For 18 crystals of space group Pm we tabulate the band gaps. These are computed results, obtained with PBE0@PBE using GPAW 26.7.0. Structural relaxation was carried out earlier with PBEsol and not repeated for these calculations. Unlike the other columns, the mean atomic mass is fixed by the formula and was not computed.

```
crystal        mean atomic mass (u)  band gap (eV)
TaBiSe2O2                      96.6            2.5
Cs2Mg2I3Br2Cl                  89.0            5.4
MgZn8CdSe10                    72.5            3.0
Ga3InAs3P                      72.5            1.6
ZrSnPb2O6                      72.0            4.5
TaNbBi2O8                      68.3            4.2
Zn3HgS4                        65.6            3.0
WSnO5                          54.6            2.8
Rb2TaNbO6                      54.1            4.6
Hf2SiGeO8                      48.8            5.2
TaNbSb2O10                     48.4            3.8
Zn3CdO4                        46.6            2.7
Si5Sn                          43.2            1.4
Al3Ga3In2N8                    39.5            3.3
SiGeSnN4                       39.4            3.6
Mg8TeSeS6                      37.1            3.6
SiGe5N8                        35.9            4.7
Mg4ZnCdO6                      30.9            4.8
```

We find no clear pattern linking the band gap to the mean atomic mass in this set. The 3 crystals that contain germanium have a mean band gap of 4.5 eV, the others a mean of 3.4 eV. The mean atomic mass hardly separates Ga3InAs3P (72.5 u) from ZrSnPb2O6 (72.0 u). The band gap, by contrast, does: 1.6 eV against 4.5 eV. For the band gap, the extremes are Cs2Mg2I3Br2Cl (5.4 eV) and Si5Sn (1.4 eV), the former being the largest and the latter the smallest.